# Crystals of space group P-3m1 that contain oxygen compared by elastic constant C33 and density

The table below lists the elastic constant C33 and density of 15 crystals of space group P-3m1 that contain oxygen, calculated with SevenNet-0 in SevenNet.

```
crystal	C33 (GPa)	density (g/cm³)
Rb2Al2Bi2O7	48.95	4.898
Sr2CaO3	157.93	4.429
Na2CrCoO4	169.10	4.286
LuScO3	190.26	7.423
LaCe2O3	198.22	8.035
Mg3SeO2	203.18	3.906
SnSiO4	205.09	2.593
YScGa2O6	232.15	5.081
ScGa2InO6	246.67	5.627
TiNb2O6	274.56	5.973
LuYAl2O6	275.63	5.858
YTiAl2O6	281.99	4.324
Ba3Ti2SnO9	285.59	6.256
BaSr2Ti3O9	296.50	5.289
AlGaCu2O4	507.82	5.536
```

Plotted against each other, the elastic constant C33 and the density of these crystals scatter without a clear trend.

Not all of the crystals listed here are necessarily accessible in practice, since calculations of this kind do not settle that question, and some exist only on paper.